The table lists 17 point defects in crystals that contain gallium with their maximum shift of a host atom and defect formation energy. All values were calculated with MACE-MPA-0 in MACE.

| crystal | crystal structure | defect | max. shift of a host atom (Å) | defect formation energy (eV) |
|---|---|---|---|---|
| AlGa3O6 | Cm | Al-on-Ga antisite (site 3 of 3), cell of 30 atoms | 0.070 | −2.832 |
| Ga2BAs3 | P3m1 | B interstitial, cell of 25 atoms | 0.745 | 1.048 |
| GaInP2 | P3m1 | Ga-on-P antisite (next to 1 Ga and 3 In), cell of 36 atoms | 0.152 | 1.450 |
| GaInSbAs | Pm | In vacancy (site 3 of 3), cell of 23 atoms | 0.503 | 1.517 |
| AlGa2P3 | P3m1 | Ga interstitial, cell of 37 atoms | 0.116 | 1.982 |
| GaAlP2 | P-4m2 | Ga-on-P antisite, cell of 32 atoms | 0.087 | 1.985 |
| AlGa3AsP3 | P3m1 | Al-on-P antisite (next to 1 Al and 3 Ga), cell of 32 atoms | 0.122 | 2.175 |
| AlGaInAs3 | Imm2 | As vacancy (next to 2 Al and 2 In), cell of 29 atoms | 0.686 | 2.312 |
| Nb3Ga | Pm-3n | Ga vacancy, cell of 31 atoms | 0.052 | 2.546 |
| Ga5CuSe8 | P-42m | Se vacancy (next to 3 Ga), cell of 27 atoms | 0.793 | 2.547 |
| Ga4InP5 | R3m | P vacancy (site 3 of 5), cell of 29 atoms | 0.516 | 2.827 |
| AlGa3P4 | P3m1 | P vacancy (site 3 of 4), cell of 31 atoms | 0.308 | 2.921 |
| GaAs | I-4m2 | Ga interstitial, −3% biaxial strain in the (001) plane, cell of 33 atoms | 0.148 | 3.130 |
| GaAlAs2 | Cm | Al vacancy (site 1 of 3), cell of 35 atoms | 0.212 | 3.171 |
| ScAl2GaO6 | R3 | Ga-on-Sc antisite, cell of 40 atoms | 0.091 | 3.961 |
| Al2Ga2SiO8 | C2/m | O vacancy (next to 1 Al and 3 Ga), cell of 38 atoms | 0.275 | 6.459 |
| ScGaN2 | P3m1 | Sc vacancy, cell of 35 atoms | 0.463 | 6.470 |

The maximum shift of a host atom reaches its maximum for the Se vacancy in Ga5CuSe8 and its minimum for the Ga vacancy in Nb3Ga. The two values are 0.793 Å and 0.052 Å. In this table, the defect formation energy and the maximum shift of a host atom show no clear relation.

The defects are neutral. Their energies refer to atoms exchanged with the pure elements.